# Table of change in volume per atom and distance to the site's neighbours, point defects in crystals that contain barium

The following table contains the change in volume per atom and distance to the site's neighbours of 9 point defects in crystals that contain barium. All values are calculated, using r2SCAN in VASP 6.6.1.

| crystal | crystal structure | defect | change in volume (%) | mean distance to neighbours (Å) |
|---|---|---|---|---|
| Ba3LiN | P6_3/mmc | In-doped, cell of 30 atoms | -2.8 | 4.101 |
| BaRh2As2 | I4/mmm | Pb-doped, cell of 25 atoms | 2.2 | 2.697 |
| Ba3AsN | Pm-3m | 25% Te | 0.7 | 3.920 |
| Ba2YCu3O8 | P4/mmm | 12.5% S | 6.9 | 2.364 |
| BaS | rock salt | 12.5% La | -4.0 | 3.016 |
| Ba2TiSnO6 | Amm2 | 16.7% F | 4.8 | 2.238 |
| BaAl2In2 | Imm2 | 25% Si | -0.7 | 2.810 |
| Ba2AlSbO6 | Fm-3m | Zn-doped, cell of 40 atoms | 2.3 | 2.079 |
| BaCd11 | I4_1/amd | In-doped, cell of 24 atoms | 0.8 | 3.256 |

The largest distance to the site's neighbours in the table belongs to In-doped Ba3LiN, at 4.101 Å. The smallest belongs to Zn-doped Ba2AlSbO6, at 2.079 Å. A larger change in volume per atom generally goes together with a smaller distance to the site's neighbours in this table.

Comparing Ba3AsN with 25% Te with BaS with 12.5% La gives a counterexample. The change in volume per atom is larger for Ba3AsN with 25% Te (0.7 % against -4.0 %), while the distance to the site's neighbours is larger (3.920 Å against 3.016 Å). Taking the 3 crystals that contain oxygen as a group gives a mean distance to the site's neighbours of 2.227 Å, compared with 3.300 Å for the rest of the table.